Below are 8 films with (10-10) faces. For each, surface energy and mean nearest-neighbour distance were computed with MACE-MPA-0 in MACE 0.3.16.

```
crystal             crystal structure    film  surface energy (J/m²)  mean nearest-neighbour distance (Å)
MgO(10-10)                   P6_3/mmc  15.2 Å                    1.0                                2.006
Zn2Ag(10-10)                 P6_3/mmc   4.4 Å                    0.7                                2.664
Ti2CN(10-10)                    P-3m1   7.8 Å                    2.7                                2.083
Mg3Zn2CdTe6(10-10)               P31m  13.4 Å                    0.2                                2.711
Cr2N(10-10)                     P-31m  12.3 Å                    2.6                                1.903
TaSiC2(10-10)                  P6_3mc   8.4 Å                    1.5                                1.908
VAlC2(10-10)                   P6_3mc  14.3 Å                    1.7                                1.927
Pb(10-10)                         hcp   9.0 Å                    0.3                                3.423
```

Ti2CN(10-10) has the highest surface energy in the table, 2.7 J/m². Mg3Zn2CdTe6(10-10) has the lowest surface energy, 0.2 J/m². Surface energy and mean nearest-neighbour distance run in opposite directions, as a rule. A higher surface energy mostly comes with a smaller mean nearest-neighbour distance. Exceptions exist. Take Ti2CN(10-10): its surface energy, 2.7 J/m², is higher than that of TaSiC2(10-10), 1.5 J/m². Yet its mean nearest-neighbour distance, 2.083 Å, is larger than that of TaSiC2(10-10), 1.908 Å. Split the table. The 3 crystals that contain carbon average 2.0 J/m² in surface energy, the remaining ones 1.0 J/m².